## The density and volume per atom of crystals that contain nitrogen

In this table you will find 14 crystals that contain nitrogen. I computed their density and volume per atom with PBE, running the unnamed code. Unlike the other values, the mean atomic mass follows from the chemical formula and not from the calculations.

| crystal | density (g/cm³) | volume per atom (Å³) | mean atomic mass (u) |
|---|---|---|---|
| Mg2Si3N (P-3m1) | 2.7 | 15.3 | 24.5 |
| Al3Si2N3 (P3m1) | 2.9 | 12.6 | 22.4 |
| AlN (I4/mcm) | 3.1 | 11.1 | 20.5 |
| Sc2NF3 (P2_1) | 3.2 | 13.8 | 26.8 |
| V2SiN2 (Cmmm) | 4.3 | 12.2 | 31.6 |
| Zn2Si2N (P-6m2) | 4.3 | 15.4 | 40.2 |
| VAl4N5 (P-1) | 4.4 | 8.5 | 22.9 |
| Y3N (I4/mmm) | 4.9 | 24.0 | 70.2 |
| ScGa2N3 (P3m1) | 4.9 | 12.7 | 37.7 |
| V3AlN4 (I4/mmm) | 5.6 | 8.8 | 29.5 |
| EuMoN2 (P6/mmm) | 5.8 | 19.6 | 69.0 |
| LuSc2N3 (P6/mmm) | 6.5 | 13.1 | 51.2 |
| AlIn5N6 (P-3m1) | 7.7 | 12.2 | 57.1 |
| GdN (I4mm) | 9.2 | 15.5 | 85.6 |

The density ranges from 2.7 g/cm³ for Mg2Si3N up to 9.2 g/cm³ for GdN. On the whole, crystals with a higher mean atomic mass also have a higher density, though the rule is not strict.

Not every pair fits. For Zn2Si2N and V3AlN4 the mean atomic mass is 40.2 u and 29.5 u, the density 4.3 g/cm³ and 5.6 g/cm³, so Zn2Si2N has the lower density in spite of its higher mean atomic mass. Why is Zn2Si2N the less dense one despite its heavier atoms? Its volume per atom of 15.4 Å³ exceeds the 8.8 Å³ of V3AlN4, and that outweighs the extra mass. Here is another case that does not fit. Compared with LuSc2N3, Y3N has the higher mean atomic mass, 70.2 u against 51.2 u, and still its density is lower: 4.9 g/cm³ as opposed to 6.5 g/cm³. Density is mass over volume per atom, so Y3N can be less dense than LuSc2N3 with heavier atoms only because each atom takes more room, at 24.0 Å³ against 13.1 Å³. The mean density is 3.5 g/cm³ for the 4 crystals that contain silicon and 5.5 g/cm³ for all others. As a rule, PBE overestimates volumes a little, so the densities it gives are a little low.